### Density and mean nearest-neighbour distance across crystals of space group P4/mmm

For 17 crystals of space group P4/mmm I calculated the density and mean nearest-neighbour distance with PET-OMAD-S, using UPET 0.3.1. The results are in the table below. I took the mean atomic mass straight from the formula, not from the calculations.

| crystal | density (g/cm³) | mean atomic mass (u) | mean nearest-neighbour distance (Å) |
|---|---|---|---|
| SrCa | 2.3 | 63.85 | 4.01 |
| CsNaICl | 3.1 | 79.56 | 3.22 |
| SrCaZr2O6 | 4.9 | 40.61 | 2.22 |
| InHF2 | 3.9 | 38.46 | 1.98 |
| Al8Co3Ni4Rh | 6.5 | 45.65 | 2.47 |
| Ge2SeS | 5.2 | 64.07 | 2.73 |
| Cs2LiInI6 | 4.6 | 114.90 | 3.09 |
| BaSr2Ge3O9 | 6.6 | 44.96 | 2.07 |
| YScN2 | 5.2 | 40.47 | 2.34 |
| AlGaIr2 | 14.7 | 120.29 | 2.60 |
| Li2HCl | 1.6 | 12.58 | 2.35 |
| LaScAs2 | 5.6 | 83.43 | 2.91 |
| TiTaVAl5 | 5.6 | 51.83 | 2.71 |
| Mg4Te2SeS | 4.3 | 57.93 | 2.75 |
| CaPbF4 | 5.9 | 53.88 | 2.41 |
| Ba2ZrTiO6 | 6.2 | 50.97 | 2.17 |
| KLaZr2O6 | 5.4 | 45.64 | 2.22 |

Mean nearest-neighbour distance ranges from 1.98 Å for InHF2 up to 4.01 Å for SrCa. Crystals with a higher mean atomic mass mostly have a larger mean nearest-neighbour distance as well, though not in every case. One exception is AlGaIr2: its mean atomic mass is higher than that of SrCa (120.29 u against 63.85 u), yet its mean nearest-neighbour distance is smaller (2.60 Å against 4.01 Å). The mean atomic mass hardly separates SrCa (63.85 u) from Ge2SeS (64.07 u). The mean nearest-neighbour distance does: 4.01 Å against 2.73 Å.